**Worked example: mean nearest-neighbour distance and surface energy of films with (0001) faces**

Consider 11 films with (0001) faces. For each of them, mean nearest-neighbour distance and surface energy were calculated with MACE-MPA-0, using MACE 0.3.16, and the results are collected in the table.

| crystal | crystal structure | film | mean nearest-neighbour distance (Å) | surface energy (J/m²) |
|---|---|---|---|---|
| Ba2Sr7(0001) | P-3m1 | 12.3 Å | 4.06 | 0.32 |
| Na3Sb(0001) | P6_3/mmc | 19.1 Å | 3.13 | 0.25 |
| In3Ag2(0001) | P-3m1 | 11.7 Å | 2.94 | 0.45 |
| Mg3Au(0001) | P6_3/mmc | 4.3 Å | 2.80 | 0.76 |
| Rh(0001) | hcp | 8.7 Å | 2.71 | 1.80 |
| Mn3Sn(0001) | P6_3/mmc | 6.4 Å | 2.67 | 1.22 |
| LiFe6Ge4(0001) | R-3m | 19.1 Å | 2.49 | 1.42 |
| WMo3(0001) | R-3m | 4.5 Å | 2.49 | 3.25 |
| Co(0001) | P6_3/mmc | 4.0 Å | 2.45 | 2.22 |
| GeO2(0001) | P3_121 | 5.8 Å | 1.71 | 1.52 |
| SiO2(0001) | P3_121 | 9.1 Å | 1.60 | 2.20 |

Of all entries, Ba2Sr7(0001) shows the largest mean nearest-neighbour distance (4.06 Å), while SiO2(0001) shows the smallest (1.60 Å). Mean nearest-neighbour distance and surface energy tend to move in opposite directions here, a larger mean nearest-neighbour distance mostly coming with a lower surface energy. Against the tendency, WMo3(0001) combines a larger mean nearest-neighbour distance than GeO2(0001) (2.49 Å against 1.71 Å) with a surface energy that is higher (3.25 J/m² against 1.52 J/m²).